Below are 13 point defects in crystals that contain calcium. For each one, the table shows the maximum gap near the Fermi level, substitution energy and change in volume per atom that come out of our HSE06 calculations in the unnamed plane-wave code.

```
crystal   crystal structure                      defect  max. gap near the Fermi level (eV)  substitution energy (eV)  change in volume (%)
CaWO4                I4_1/a  Lu-doped, cell of 24 atoms                                 3.9                       0.3                 -3.06
Ca2PtO4                Pbam   S-doped, cell of 28 atoms                                 2.5                       1.6                  4.55
Ca2Sn3O8               C2/m  Ga-doped, cell of 26 atoms                                 3.4                       2.2                 -1.59
CaC2                   C2/m  Ge-doped, cell of 72 atoms                                 2.1                       2.6                  1.36
CaV2O6                 C2/m   S-doped, cell of 54 atoms                                 3.4                       2.9                  0.06
CaTa4O11             P6_322   V-doped, cell of 32 atoms                                 3.7                       2.9                 -1.07
SrCa4O5                C2/m   S-doped, cell of 30 atoms                                 4.7                       2.9                  4.38
Ca2Ta2O7              Fd-3m  Se-doped, cell of 44 atoms                                 3.0                       6.0                  3.49
Ca2SnO4                Pbam   P-doped, cell of 28 atoms                                 1.4                       6.1                  5.58
CaMoO4               I4_1/a   P-doped, cell of 24 atoms                                 1.6                       6.4                  7.95
Ca2Ga2O5               Ima2   P-doped, cell of 36 atoms                                 1.8                       6.9                  6.94
Ca2SiO4              I4/mmm  Se-doped, cell of 35 atoms                                 5.2                       7.7                  8.68
CaF2               fluorite   W-doped, cell of 24 atoms                                 4.9                      10.5                  1.65
```

W-doped CaF2 has the highest substitution energy in the table, 10.5 eV, and Lu-doped CaWO4 has the lowest, 0.3 eV. When the change in volume per atom goes up, the substitution energy mostly goes up with it. Not every pair follows it. S-doped Ca2PtO4 has a change in volume per atom of 4.55 % and S-doped CaV2O6 one of 0.06 %, but the substitution energy of S-doped Ca2PtO4 is 1.6 eV, which is lower than the 2.9 eV of S-doped CaV2O6. Another pair that doesn't fit is P-doped Ca2SnO4 and W-doped CaF2. If you put their numbers side by side, the change in volume per atom is 5.58 % for P-doped Ca2SnO4 and 1.65 % for W-doped CaF2, so P-doped Ca2SnO4 has the larger change in volume per atom. The substitution energy, though, is 6.1 eV for P-doped Ca2SnO4 and 10.5 eV for W-doped CaF2, which makes it lower for P-doped Ca2SnO4. These are neutral defects, and the energies assume atoms are exchanged with the pure elements.